### Density of states near the Fermi level and Fermi velocity of crystals of space group P-3m1, computed values

All density of states near the Fermi level and Fermi velocity values for the 11 crystals of space group P-3m1 below were calculated in Elk at the PBE level. Each structure entered these calculations after a prior relaxation with PBEsol.

| crystal | DOS within 0.2 eV of the Fermi level (states/eV per atom) | mean Fermi velocity (×10⁵ m/s) |
|---|---|---|
| V2C | 0.510 | 2.173 |
| CrNiP2 | 0.516 | 2.825 |
| TiTa | 1.420 | 2.987 |
| TiMoC2 | 0.494 | 3.107 |
| TaNbC2 | 0.452 | 4.244 |
| TiNbC2 | 0.361 | 4.791 |
| ZrNbC2 | 0.351 | 5.066 |
| BaSi2 | 0.386 | 5.737 |
| NbMoN2 | 0.383 | 6.151 |
| Al2Ni | 0.381 | 6.332 |
| ZnAl2Pt | 0.448 | 8.321 |

In general, a higher Fermi velocity goes along with a lower density of states near the Fermi level in this set. This is not without exceptions. ZnAl2Pt, whose Fermi velocity of 8.321 ×10⁵ m/s is higher than that of TiNbC2 (4.791 ×10⁵ m/s), has a density of states near the Fermi level of 0.448 states/eV per atom, which is higher than the 0.361 states/eV per atom of TiNbC2. The 3 crystals that contain titanium have a mean density of states near the Fermi level of 0.758 states/eV per atom, while the remaining ones average 0.428 states/eV per atom. The density of states near the Fermi level ranges from 0.351 states/eV per atom for ZrNbC2 up to 1.420 states/eV per atom for TiTa.